## Crystals of space group I-4: computed elastic constant C13 and basal-plane lattice thermal conductivity at 300 K

Below you will find elastic constant C13 and basal-plane lattice thermal conductivity at 300 K of 8 crystals of space group I-4. The numbers come from PET-MAD-S 1.6 calculations run in UPET 0.3.1.

| crystal | C13 (GPa) | basal-plane lattice thermal conductivity at 300 K (W/(m K)) |
|---|---|---|
| ScAl2InN4 | 143 | 39.6 |
| YAl2InN4 | 139 | 22.3 |
| ZrHfGe2O8 | 138 | 11.9 |
| HfGe2SnO8 | 133 | 7.3 |
| LiAlGeO4 | 58 | 9.7 |
| Al2HgS4 | 36 | 2.6 |
| HgAl2Se4 | 31 | 2.1 |
| Al2HgTe4 | 25 | 2.0 |

The highest elastic constant C13 in the table belongs to ScAl2InN4, at 143 GPa, and the lowest to Al2HgTe4, at 25 GPa. In most cases a higher elastic constant C13 goes along with a higher basal-plane lattice thermal conductivity at 300 K. Compare HfGe2SnO8 with LiAlGeO4: HfGe2SnO8 has the higher elastic constant C13, 133 GPa against 58 GPa, and still its basal-plane lattice thermal conductivity at 300 K is lower, 7.3 W/(m K) against 9.7 W/(m K). If we split the table, the 3 crystals that contain mercury come to 31 GPa on average for elastic constant C13, and the remaining ones to 122 GPa.